## Calculated defect formation energy and density of states near the Fermi level for point defects in crystals that contain zirconium

Below are the calculated defect formation energy and density of states near the Fermi level of 14 point defects in crystals that contain zirconium. The calculations used PBE+D3(BJ) as implemented in GPAW.

| crystal | crystal structure | defect | defect formation energy (eV) | DOS within 0.4 eV of the Fermi level (states/eV per atom) |
|---|---|---|---|---|
| ZrTiSe4 | P2/m | Se vacancy (next to 2 Ti and 1 Zr), +2.4% biaxial strain in the (100) plane, cell of 23 atoms | 2.1 | 0.374 |
| ZrSeS | P6_3mc | Se-on-Zr antisite, cell of 24 atoms | 4.7 | 0.228 |
| ZrMoS4 | Pmma | S-on-Mo antisite, cell of 24 atoms | 3.6 | 0.484 |
| ZrTeSe | P-6m2 | Se vacancy, cell of 23 atoms | 2.0 | 0.484 |
| ZrWS4 | P-6m2 | W interstitial, cell of 25 atoms | 0.3 | 0.295 |
| ZrHfTeS3 | P3m1 | S vacancy (site 2 of 3), cell of 23 atoms | 4.1 | 0.361 |
| ZrCl3 | P6_3/mcm | N interstitial, cell of 25 atoms | 1.5 | 0.128 |
| ZrTe2 | CdI2 type | Te vacancy, cell of 26 atoms | 1.5 | 0.433 |
| Zr2TeS3 | P3m1 | S vacancy (site 1 of 3), cell of 23 atoms | 4.1 | 0.384 |
| Zr2Te3Se | P3m1 | Te vacancy (site 1 of 3), cell of 23 atoms | 2.0 | 0.506 |
| Zr2SeS3 | P3m1 | Se-on-S antisite (site 2 of 3), cell of 24 atoms | 0.4 | 0.221 |
| ZrBr3 | P6_3/mcm | B interstitial, cell of 25 atoms | 3.6 | 0.263 |
| ZrTiTe2Se2 | P2/m | Zr vacancy, −0.8% biaxial strain in the (001) plane, cell of 23 atoms | 4.8 | 0.373 |
| ZrSe3 | P2_1/m | Zr vacancy, cell of 31 atoms | 6.7 | 0.330 |

Within this set, there is no evident tendency linking density of states near the Fermi level with defect formation energy. Averaged over the 6 crystals that contain tellurium, the density of states near the Fermi level is 0.423 states/eV per atom, while the remaining crystals average 0.290 states/eV per atom.

The defects are neutral, and their energies are for atoms exchanged with the pure elements.